Computed defect formation energy and maximum shift of a host atom for a set of point defects in crystals that contain antimony

The table below collects the calculated defect formation energy and maximum shift of a host atom of 10 point defects in crystals that contain antimony, obtained with SevenNet-l3i5+D3(BJ) in SevenNet 0.13.0.

| crystal | crystal structure | defect | defect formation energy (eV) | max. shift of a host atom (Å) |
|---|---|---|---|---|
| Al3SbAs2 | P3m1 | As vacancy (site 4 of 4), cell of 35 atoms | 2.897 | 1.427 |
| Al3SbAsP | Cm | Sb vacancy, cell of 35 atoms | 2.733 | 0.651 |
| AlInSbAs | R3m | In vacancy, cell of 27 atoms | 1.637 | 0.382 |
| Ga3SbAs2 | Imm2 | Sb-on-Ga antisite (next to 2 As and 2 Sb), cell of 30 atoms | 1.372 | 0.307 |
| LiSbTe2 | P-3m1 | Sb interstitial, cell of 37 atoms | 1.196 | 3.337 |
| BiSbTe2 | P3m1 | Bi vacancy (site 2 of 3), cell of 35 atoms | 1.127 | 0.169 |
| Bi3Sb3Te4Se2 | P3m1 | Sb interstitial, cell of 37 atoms | 1.078 | 2.710 |
| BiSb3Te3S3 | Cm | Te interstitial, cell of 31 atoms | 0.917 | 1.484 |
| InSb | zinc blende | In vacancy, cell of 31 atoms | 0.909 | 0.448 |
| SbAsTe2S | – | S-on-As antisite, sheet, cell of 35 atoms | 0.257 | 0.539 |

Within this set, knowing the defect formation energy gives no clear indication of the maximum shift of a host atom. The 5 crystals that contain tellurium have a mean maximum shift of a host atom of 1.648 Å, the others one of 0.643 Å. Of the crystals listed, the Sb interstitial in LiSbTe2 has the largest maximum shift of a host atom, 3.337 Å, and the Bi vacancy in BiSbTe2 the smallest, 0.169 Å.

The defects are neutral, and their energies are for atoms exchanged with the pure elements.